This table gives the mean nearest-neighbour distance, effective hole mass and band gap for 8 crystals that contain arsenic. The values come from calculations with r2SCAN+D3(BJ), done in GPAW.

| crystal | mean nearest-neighbour distance (Å) | hole mass (mₑ) | band gap (eV) |
|---|---|---|---|
| AlGa2As3 (I-4m2) | 2.4469 | 0.18 | 1.472 |
| Al4SbAs3 (I-42m) | 2.4774 | 0.25 | 1.512 |
| Al3AsP2 (Imm2) | 2.3761 | 0.37 | 1.801 |
| Ga3AsP2 (Imm2) | 2.3742 | 0.20 | 1.766 |
| WAsBr (P6_3mc) | 2.5666 | 2.05 | 0.778 |
| Ga2AsP (P-4m2) | 2.3921 | 0.18 | 1.598 |
| LiZnAs (half-Heusler) | 2.5380 | 0.17 | 1.340 |
| Al2InAs2P (I-4m2) | 2.4492 | 0.25 | 1.703 |

The band gap of Al3AsP2 is 1.801 eV, the largest in the table. The band gap of WAsBr is 0.778 eV, the smallest. The table shows an inverse link. A larger band gap mostly comes with a smaller mean nearest-neighbour distance. Al4SbAs3 does not fit the pattern when set beside AlGa2As3. Its band gap is larger (1.512 eV against 1.472 eV). Its mean nearest-neighbour distance is larger (2.4774 Å against 2.4469 Å). Among the crystals, 4 contain phosphorus. Their mean band gap is 1.717 eV, against 1.276 eV for the rest.